I calculated the density of states near the Fermi level and mean nearest-neighbour distance of 11 sheets that contain chlorine with rev-vdW-DF2. The program used was VASP. The results are collected in the table.

\begin{tabular}{lrrr}
\hline
crystal & form & DOS within 0.2 eV of the Fermi level (states/eV per atom) & mean nearest-neighbour distance (Å) \\
\hline
YCl & 3 layers & 1.64 & 2.76 \\
NbBiCl & single layer & 0.56 & 2.71 \\
MnInPCl & single layer & 0.60 & 2.54 \\
CdFeCl4 & single layer & 0.65 & 2.51 \\
FeCl2 & parallel, Cl over Cl & 0.80 & 2.45 \\
Fe2AsCl & 3 layers & 0.51 & 2.42 \\
Mn2As3P2Cl3 & 2 layers & 0.25 & 2.41 \\
FeCuCl4 & single layer & 0.60 & 2.39 \\
Fe2PCl & single layer & 0.74 & 2.33 \\
CuCl2 & 5 layers & 0.42 & 2.29 \\
VClO & single layer & 0.79 & 2.08 \\
\hline
\end{tabular}

YCl has a density of states near the Fermi level of 1.64 states/eV per atom. This is the highest density of states near the Fermi level in the table. Mn2As3P2Cl3 has the lowest density of states near the Fermi level, at 0.25 states/eV per atom. I could not find a clear trend between the mean nearest-neighbour distance and the density of states near the Fermi level in this table.